Below: mean nearest-neighbour distance, surface energy, ionisation energy and minimum direct gap for 7 films that contain chlorine, as calculated with PBEsol in VASP.

| crystal | crystal structure | film | mean nearest-neighbour distance (Å) | surface energy (J/m²) | ionisation energy (eV) | minimum direct gap (eV) |
|---|---|---|---|---|---|---|
| Li2ClF(110) | P4/mmm | 16.5 Å | 2.10 | -0.24 | 7.42 | 6.26 |
| Cu2BrCl(010) | Pmc2_1 | 19.9 Å | 2.31 | -0.09 | 5.05 | 0.80 |
| RbCl(001) | rock salt | 13.1 Å | 3.25 | 0.12 | 6.05 | 4.80 |
| Cd2AsCl(11-20) | R3m | 8.8 Å | 2.55 | 0.15 | 5.22 | 0.85 |
| SrCl2(010) | Pnnm | 13.3 Å | 2.83 | 0.26 | 7.53 | 5.06 |
| LiCl(110) | rock salt | 7.2 Å | 2.36 | 0.35 | 6.78 | 5.17 |
| Al2Ga2P3Cl3(100) | C2 | 15.4 Å | 2.35 | 0.49 | 5.58 | 1.31 |

In most cases, a crystal with a larger minimum direct gap also showed a higher ionisation energy. Li2ClF(110) and SrCl2(010) were one exception. Although Li2ClF(110) had the larger minimum direct gap (6.26 eV, against 5.06 eV for SrCl2(010)), its ionisation energy of 7.42 eV was lower than the 7.53 eV of SrCl2(010). The ionisation energy was highest for SrCl2(010) (7.53 eV) and lowest for Cu2BrCl(010) (5.05 eV).